Calculated band gaps of crystals of space group P4/mmm that contain oxygen

We calculate the band gaps of 10 crystals of space group P4/mmm that contain oxygen with HSE06, using the unnamed code, and collect the results in the table below. The structures come from an earlier relaxation with PBE, not with the method used here. The column with the mean atomic mass follows from the formula and does not depend on the calculations.

```json
[
  {"crystal": "BaSrHf2O6", "band gap (eV)": 5.2, "mean atomic mass (u)": 67.79},
  {"crystal": "Ba2ZrPbO6", "band gap (eV)": 1.2, "mean atomic mass (u)": 66.91},
  {"crystal": "LiHf2BiO6", "band gap (eV)": 3.1, "mean atomic mass (u)": 66.89},
  {"crystal": "LaGdV2O6", "band gap (eV)": 0.0, "mean atomic mass (u)": 49.40},
  {"crystal": "Sr2ZrSnO6", "band gap (eV)": 4.0, "mean atomic mass (u)": 48.12},
  {"crystal": "BaHfAl2O6", "band gap (eV)": 3.5, "mean atomic mass (u)": 46.58},
  {"crystal": "RbYMo2O6", "band gap (eV)": 0.0, "mean atomic mass (u)": 46.23},
  {"crystal": "La2AlFeO6", "band gap (eV)": 0.0, "mean atomic mass (u)": 45.66},
  {"crystal": "BaSrTi2O6", "band gap (eV)": 3.2, "mean atomic mass (u)": 41.67},
  {"crystal": "SrCaZr2O6", "band gap (eV)": 4.8, "mean atomic mass (u)": 40.61}
]
```

If you sort by mean atomic mass, the band gaps come out with no clear pattern. The mean atomic mass is 46.58 u for BaHfAl2O6 and 46.23 u for RbYMo2O6, almost equal. The band gap, however, is 3.5 eV for BaHfAl2O6 and 0.0 eV for RbYMo2O6.